### Minimum direct gap, ionisation energy and surface energy for a set of films that contain antimony

For 18 films that contain antimony, the table gives minimum direct gap, ionisation energy and surface energy. The values come from PBE calculations run in VASP.

| crystal | crystal structure | film | minimum direct gap (eV) | ionisation energy (eV) | surface energy (J/m²) |
|---|---|---|---|---|---|
| SrIn2SbP(11-20) | P6_3mc | 8.8 Å | 0.37 | 3.7 | 0.52 |
| Ga3Sb2As(100) | Imm2 | 6.4 Å | 0.64 | 4.7 | 0.49 |
| GaIn2Sb2As(010) | Cm | 9.0 Å | 0.79 | 4.7 | 0.39 |
| Al3Ga2Sb3As2(010) | Cm | 8.5 Å | 0.91 | 4.9 | 0.53 |
| Ga6Sb3AsP2(10-10) | P31m | 6.2 Å | 0.95 | 5.0 | 0.41 |
| Al3Ga2InSb6(10-10) | P31m | 6.7 Å | 0.99 | 5.0 | 0.44 |
| Bi2Sb2Te5Se(010) | Cm | 8.6 Å | 1.05 | 5.0 | 0.25 |
| BiSb3Te3Se3(010) | Cm | 8.3 Å | 1.07 | 4.9 | 0.21 |
| CuSbS2(010) | Pnma | 3.8 Å | 1.14 | 4.9 | 0.12 |
| BaCd2Sb2(11-20) | P-3m1 | 4.9 Å | 1.21 | 4.1 | 0.36 |
| GaInSb2(11-20) | P3m1 | 4.5 Å | 1.34 | 5.0 | 0.28 |
| Al2InSb3(11-20) | P3m1 | 4.5 Å | 1.40 | 5.0 | 0.37 |
| Al3In2Sb4As(11-20) | R3m | 4.4 Å | 1.45 | 5.1 | 0.34 |
| AlGa2SbAs2(11-20) | P3m1 | 4.2 Å | 1.55 | 5.2 | 0.42 |
| Na2BiSbO4(100) | C2 | 11.8 Å | 1.59 | 5.5 | 0.40 |
| SrSb2O6(11-20) | P-31m | 8.1 Å | 1.85 | 7.1 | 1.14 |
| PbSbClO2(100) | Cmcm | 5.7 Å | 1.96 | 6.2 | 0.38 |
| BaSb2O6(11-20) | P-31m | 10.8 Å | 2.16 | 7.0 | 0.97 |

Minimum direct gap ranges from 0.37 eV for SrIn2SbP(11-20) up to 2.16 eV for BaSb2O6(11-20). Crystals with a larger minimum direct gap mostly have a higher ionisation energy as well. The trend does not hold for BaCd2Sb2(11-20) and Ga6Sb3AsP2(10-10). Although the minimum direct gap of BaCd2Sb2(11-20) is larger (1.21 eV versus 0.95 eV), its ionisation energy is lower (4.1 eV versus 5.0 eV). CuSbS2(010) and Al3Ga2InSb6(10-10) are another exception. CuSbS2(010) has the larger minimum direct gap (1.14 eV against 0.99 eV), yet its ionisation energy is lower, at 4.9 eV compared with 5.0 eV.